We have now completed PBEsol calculations in GPAW 26.7.0 for 11 point defects in crystals that contain arsenic, and the table below gives the resulting distance to the site's neighbours, density of states near the Fermi level and change in volume per atom for each of them.

```
crystal     crystal structure                                          defect  mean distance to neighbours (Å)  DOS within 0.4 eV of the Fermi level (states/eV per atom)  change in volume (%)
Ga3Sb2As                 P3m1                      Zn-doped, cell of 24 atoms                            2.525                                                        0.1                 −0.82
RbSr3AsSe2             P4/mmm                      Te-doped, cell of 28 atoms                            3.308                                                        0.2                  1.58
TaNb2MoAs8                 Cm                                        4.17% Al                            2.800                                                        0.3                  0.08
TaNbAsP                  Imm2                                          20% Sn                            2.699                                                        0.3                  2.03
GaMoAs                   I4mm                                        11.1% Pb                            3.025                                                        0.4                  5.32
Al3InAs4               I4/mmm                      Si-doped, cell of 32 atoms                            2.583                                                        0.4                 −0.30
In3AsP2                I4/mmm                      Zn-doped, cell of 30 atoms                            2.645                                                        0.5                 −1.26
CaFe2As2               I4/mmm                                          25% Ru                            2.377                                                        0.6                  3.02
Ca3VAs2C                P-6m2                      Lu-doped, cell of 28 atoms                            2.423                                                        0.6                  4.36
CaCo2As2               I4/mmm                                          25% Cu                            2.379                                                        0.6                  1.96
MoAs                   I4_1md  25% P, +0.5% biaxial strain in the (001) plane                            2.496                                                        0.7                 −1.97
```

- There is a general tendency for the distance to the site's neighbours to be smaller where the density of states near the Fermi level is higher, even if not every crystal follows it.
- This tendency does not hold everywhere. GaMoAs with 11.1% Pb has a higher density of states near the Fermi level than Zn-doped Ga3Sb2As (0.4 states/eV per atom against 0.1 states/eV per atom), yet its distance to the site's neighbours of 3.025 Å is larger than the 2.525 Å of Zn-doped Ga3Sb2As.
- On average, the distance to the site's neighbours is 2.393 Å among the 3 crystals that contain calcium, compared with 2.760 Å among the rest of the table.
- Of all the entries, Te-doped RbSr3AsSe2 shows the largest distance to the site's neighbours, namely 3.308 Å, and CaFe2As2 with 25% Ru the smallest, namely 2.377 Å.